## Survey of films with (010) faces that contain selenium: electron affinity and ionisation energy

Each of the 19 films with (010) faces that contain selenium in the table has its electron affinity and ionisation energy from a calculation with PBEsol, run in VASP.

| crystal | crystal structure | film | electron affinity (eV) | ionisation energy (eV) |
|---|---|---|---|---|
| RbBSe3(010) | P2_1/c | 12.3 Å | 2.13 | 3.80 |
| Pb7Se2S5(010) | C2/m | 8.5 Å | 3.93 | 4.43 |
| Cu2SiSeS2(010) | Imm2 | 11.0 Å | 4.17 | 4.57 |
| RuTeSe(010) | Pmn2_1 | 18.5 Å | 4.61 | 4.63 |
| PdPtSe4(010) | P2_1/c | 8.9 Å | 4.48 | 4.78 |
| Ge3TeSeS(010) | Cm | 4.0 Å | 4.00 | 4.83 |
| PdSeS(010) | P2_1/c | 8.6 Å | 4.77 | 4.84 |
| OsSe2(010) | Pnnm | 6.0 Å | 4.97 | 5.04 |
| CuAgSnSe3(010) | Cm | 6.2 Å | 4.90 | 5.06 |
| Ag2Se(010) | Cmcm | 7.8 Å | 4.20 | 5.16 |
| Cd4HgTe4Se(010) | Imm2 | 11.4 Å | 4.41 | 5.21 |
| ZnHg3Te2Se2(010) | Cm | 4.4 Å | 3.84 | 5.25 |
| BaAg2SnSe4(010) | I222 | 7.4 Å | 4.03 | 5.35 |
| MgZn2Te2Se(010) | Imm2 | 4.3 Å | 3.64 | 5.40 |
| Zn2SeS(010) | Pmc2_1 | 20.2 Å | 4.02 | 5.66 |
| Cd3Se2S(010) | Cmc2_1 | 7.4 Å | 4.37 | 5.78 |
| GeSe2(010) | Fdd2 | 15.7 Å | 4.50 | 5.82 |
| K2SeCl2O5(010) | – | 11 Å, Se at the surface | 3.60 | 5.93 |
| Mg5Se2S3(010) | Cm | 6.1 Å | 3.18 | 5.96 |

Sorting by ionisation energy leaves the electron affinity without a recognisable pattern.